# Computed band gap, formation energy and effective electron mass for crystals of space group Cm that contain oxygen

We calculated the band gap, formation energy and effective electron mass of 14 crystals of space group Cm that contain oxygen. The method was PBEsol, and the runs were done in Quantum ESPRESSO 7.5.

```
crystal	band gap (eV)	formation energy (eV/atom)	electron mass (mₑ)
Mg2GeSe2O2	0.6	-1.431	0.274
NbSb3O10	1.3	-1.584	0.472
MgGa2In2CdO8	1.3	-1.821	0.204
Zn3Al2GaIn3O12	1.6	-1.980	0.234
In2GeSnO7	1.7	-1.642	0.226
InPN2O	2.3	-0.618	0.446
Zr2SnPb3O9	3.0	-2.204	0.365
SrHfTa2O8	3.2	-3.101	1.039
Mg2Al3GaO8	3.4	-2.667	0.331
KLiMoO4	4.0	-2.084	2.622
ZrHf3O8	4.3	-3.595	0.637
Y2HfGeO7	4.3	-3.130	0.475
Y2SiGeO7	4.5	-3.005	0.475
Sc2SiGeO7	4.5	-2.941	2.205
```

Put the formation energy next to the band gap. Where the formation energy is higher, the band gap is mostly smaller. Not every pair follows this. For InPN2O, the formation energy is -0.618 eV/atom, above the -1.821 eV/atom of MgGa2In2CdO8. But the band gap of InPN2O is 2.3 eV, which is larger than the 1.3 eV of MgGa2In2CdO8. Take the 4 crystals that contain indium as one group. Their band gap averages 1.7 eV. Everything else averages 3.3 eV.

Calculations like these do not tell us whether all of these crystals can be made. Some of them exist only on paper.